A table of crystals of space group C222 and their density and mean nearest-neighbour distance

SevenNet 0.13.0 was used to compute the density and mean nearest-neighbour distance of 13 crystals of space group C222 with SevenNet-l3i5. The table collects the results. The mean atomic mass is not a calculated result. It follows directly from each formula.

| crystal | mean atomic mass (u) | density (g/cm³) | mean nearest-neighbour distance (Å) |
|---|---|---|---|
| Zr3TiO8 | 37 | 4.4 | 2.03 |
| Sn2CO6 | 38 | 3.8 | 1.64 |
| Al4GaInP6 | 40 | 3.1 | 2.40 |
| ZrHfV2O8 | 42 | 5.3 | 1.99 |
| Ti3Si4Ge2 | 45 | 5.0 | 2.55 |
| ZrHfGe2O8 | 45 | 5.9 | 1.95 |
| Hf2SiGeO8 | 49 | 6.7 | 1.88 |
| LaScTa2O8 | 56 | 6.1 | 2.03 |
| HfTa2Si6 | 79 | 8.7 | 2.59 |
| In8CdNi | 109 | 7.2 | 2.73 |
| CoAuSn8 | 121 | 8.2 | 2.71 |
| In2AuSn2 | 133 | 8.5 | 2.90 |
| AuHgSn8 | 135 | 8.1 | 2.92 |

Crystals with a higher mean atomic mass mostly have a larger mean nearest-neighbour distance as well. The rule is not strict, though. Hf2SiGeO8 and Al4GaInP6 go against the trend. The mean atomic mass is 49 u for Hf2SiGeO8 and 40 u for Al4GaInP6. But the mean nearest-neighbour distance is 1.88 Å for Hf2SiGeO8 and 2.40 Å for Al4GaInP6, so it is smaller for Hf2SiGeO8. ZrHfGe2O8 breaks the pattern too when set beside Zr3TiO8. It has the higher mean atomic mass of the two, 45 u against 37 u. Its mean nearest-neighbour distance of 1.95 Å is still smaller than the 2.03 Å found for Zr3TiO8. AuHgSn8 has the largest mean nearest-neighbour distance in the table, at 2.92 Å. Sn2CO6 has the smallest, at 1.64 Å.